# Maximum atomic spin moment and maximum gap near the Fermi level for a set of point defects in crystals that contain oxygen

The table below lists the maximum atomic spin moment and maximum gap near the Fermi level of 6 point defects in crystals that contain oxygen, calculated with r2SCAN+D3(BJ) in the unnamed code. The crystal structures had been relaxed with HSE06 before these calculations.

| crystal | crystal structure | defect | max. spin moment of an atom (μB) | max. gap near the Fermi level (eV) |
|---|---|---|---|---|
| CaTa4O11 | P6_322 | P-doped, cell of 32 atoms | 0.5 | 1.35 |
| KZn2BBr2O3 | R32 | As-doped, cell of 36 atoms | 0.2 | 1.86 |
| LiNbO3 | R3c | Se-doped, cell of 40 atoms | 0.1 | 2.04 |
| InAgSe2O8 | C2/m | F-doped, cell of 48 atoms | 0.4 | 1.50 |
| SrRuTeO6 | P312 | O vacancy, cell of 26 atoms | 1.3 | 0.64 |
| CaAl2O4 | P2_1/m | Bi-doped, cell of 28 atoms | 0.2 | 2.50 |

At the top of the maximum atomic spin moment range sits the O vacancy in SrRuTeO6 with 1.3 μB. At the bottom is Se-doped LiNbO3 with 0.1 μB. Crystals with a larger maximum atomic spin moment mostly have a smaller maximum gap near the Fermi level, though not in every case. One exception: Bi-doped CaAl2O4 has the larger maximum atomic spin moment (0.2 μB against 0.1 μB for Se-doped LiNbO3), yet its maximum gap near the Fermi level (2.50 eV) is larger than that of Se-doped LiNbO3 (2.04 eV).